**Table of defect formation energy and maximum shift of a host atom for point defects in crystals that contain indium**

For each of 14 point defects in crystals that contain indium, the defect formation energy and maximum shift of a host atom were calculated with PET-MAD-S 1.6 in UPET and entered in the table below.

```
crystal	crystal structure	defect	defect formation energy (eV)	max. shift of a host atom (Å)
In2TeSe	R-3m	Se-on-Te antisite, cell of 28 atoms	-0.29	0.1
InSbTe3	P-1	Sb-on-Te antisite (next to 3 In, 2 Sb and 1 Te), cell of 30 atoms	0.43	0.2
Al2GaInN4	P-42m	In-on-Al antisite, cell of 32 atoms	3.27	0.2
ZrTiInC	P-6m2	Ti interstitial, cell of 33 atoms	3.76	1.9
Ti3InN4	Pm-3m	Ti-on-In antisite, cell of 32 atoms	-6.09	0.1
Hf3InN4	Pm-3m	Hf vacancy, cell of 31 atoms	1.77	0.1
InAu2Sn2Sb	P-4m2	Sn-on-Sb antisite, cell of 24 atoms	-0.22	0.0
Ga2InSb2P	P3m1	Ga vacancy (next to 3 P and 1 Sb), cell of 23 atoms	1.80	2.2
In4Te3	R-3m	N interstitial, cell of 29 atoms	0.88	0.9
Na2Li4InSb	R-3m	In vacancy, cell of 31 atoms	1.26	0.2
InN	rock salt	In interstitial, cell of 33 atoms	7.73	0.5
LuInAu2	Heusler	In vacancy, cell of 31 atoms	1.45	0.3
Li3In	I4/mmm	In vacancy, cell of 31 atoms	0.25	0.1
In2SbAs	P-4m2	Sb vacancy, cell of 31 atoms	2.53	0.6
```

Sorting the table by maximum shift of a host atom shows the defect formation energy increasing for the most part. A departure from this is found for the N interstitial in In4Te3 and the In-on-Al antisite in Al2GaInN4. Although the maximum shift of a host atom of the N interstitial in In4Te3 is larger (0.9 Å versus 0.2 Å), its defect formation energy is lower (0.88 eV versus 3.27 eV). The Ga vacancy in Ga2InSb2P shows the largest maximum shift of a host atom in the table (2.2 Å), the Sn-on-Sb antisite in InAu2Sn2Sb the smallest (0.0 Å). Defect energies are for neutral defects, with atoms exchanged with the pure elements.